Calculated values of maximum gap near the Fermi level, defect formation energy and maximum shift of a host atom are given below for 19 point defects in crystals that contain tellurium. All were obtained with PBE in Quantum ESPRESSO.

```
crystal     crystal structure                                                                       defect  max. gap near the Fermi level (eV)  defect formation energy (eV)  max. shift of a host atom (Å)
ZnCd4TeSe4                R3m                                   Se vacancy (site 4 of 4), cell of 29 atoms                                0.34                           2.8                           0.75
Zn4Te2SeS                Amm2                          Zn vacancy (next to 2 S and 2 Te), cell of 31 atoms                                1.00                           2.3                           0.21
Cd2TeSe                   R3m                            Cd-on-Te antisite (site 2 of 2), cell of 32 atoms                                0.35                           2.5                           0.18
Pb4Te2SeS                C2/m             Se-on-Pb antisite (next to 1 S, 2 Se and 3 Te), cell of 32 atoms                                0.22                           1.8                           0.39
MoTeSe                      –                                   Te-on-Se antisite, sheet, cell of 36 atoms                                1.27                           0.6                           0.09
Pb4TeSeS2                 R3m   S-on-Se antisite, −2% biaxial strain in the (0001) plane, cell of 32 atoms                                0.29                           0.0                           0.08
ZnTe                 wurtzite                                                 Te vacancy, cell of 35 atoms                                1.24                           2.0                           1.34
Y2MgTe4                 P-6m2                                           Y-on-Mg antisite, cell of 28 atoms                                1.05                          −0.6                           0.22
Zn3Te2Se               Cmc2_1                                   Zn vacancy (site 1 of 3), cell of 23 atoms                                0.93                           2.3                           0.20
Sc2TeSe2                    –                            Se vacancy (6-fold site), sheet, cell of 34 atoms                                0.41                           3.9                           0.08
Pd2TeSe3                 P2_1                                          Pd-on-Te antisite, cell of 24 atoms                                0.23                           1.5                           0.94
Cs4CdHgTe2               R-3m  Cd-on-Hg antisite, −2% biaxial strain in the (0001) plane, cell of 32 atoms                                1.60                           0.6                           0.01
PbTe                rock salt                                             F interstitial, cell of 33 atoms                                0.85                          −1.9                           0.26
Zn6Te2Se3S               P3m1                                   Te vacancy (site 1 of 2), cell of 35 atoms                                0.28                           2.4                           0.81
SnPb2TeS2                P3m1                                           S-on-Sn antisite, cell of 24 atoms                                0.27                           1.8                           0.22
Ge4TeSe2S                 R3m                                   Ge vacancy (site 4 of 4), cell of 31 atoms                                0.58                           0.6                           0.46
Cd8TeSe7                   Cm                                   Cd vacancy (site 7 of 8), cell of 31 atoms                                0.58                           3.2                           0.21
MgPbTeSe                  R3m                                                 Se vacancy, cell of 27 atoms                                0.67                           2.5                           0.39
ZnCdTeSe                  R3m                                                 Te vacancy, cell of 27 atoms                                1.07                           2.7                           1.44
```

The maximum shift of a host atom is largest for the Te vacancy in ZnCdTeSe, with 1.44 Å, and smallest for the Cd-on-Hg antisite in Cs4CdHgTe2, with 0.01 Å. The maximum gap near the Fermi level and the maximum shift of a host atom do not appear to be related in any clear way here. The Y-on-Mg antisite in Y2MgTe4 and the Te vacancy in ZnCdTeSe have nearly the same maximum gap near the Fermi level (1.05 eV and 1.07 eV) but clearly different values of the maximum shift of a host atom (0.22 Å and 1.44 Å). The defects are neutral, and their energies are given for atoms exchanged with the pure elements.